Comparison of work function and surface energy across films that contain platinum

The table below lists the work function and surface energy of 6 films that contain platinum, all calculated with r2SCAN+SOC in the unnamed code.

```
crystal         crystal structure    film  work function (eV)  surface energy (J/m²)
Mg2Pt(101)                 I4/mcm   6.3 Å                3.92                  1.223
AgPtBi2(10-10)              P-3m1  11.5 Å                4.11                  0.556
Mg2PtSn(11-20)           P6_3/mmc  11.5 Å                4.18                  0.891
Mg2TaPt3(101)              P4/mmm  11.1 Å                4.24                  1.936
PdPtSi2(010)               Pmc2_1  18.0 Å                4.83                  2.116
Pt3Ru2(10-11)                R-3m   9.4 Å                5.08                  2.418
```

Pt3Ru2(10-11) has the highest surface energy in the table, at 2.418 J/m², while AgPtBi2(10-10) has the lowest surface energy, at 0.556 J/m². On the whole, crystals with a higher surface energy also have a larger work function, though the trend is not strict. This does not hold for Mg2Pt(101) and AgPtBi2(10-10). The surface energy of Mg2Pt(101) is higher (1.223 J/m² against 0.556 J/m²), but its work function of 3.92 eV is smaller than the 4.11 eV of AgPtBi2(10-10).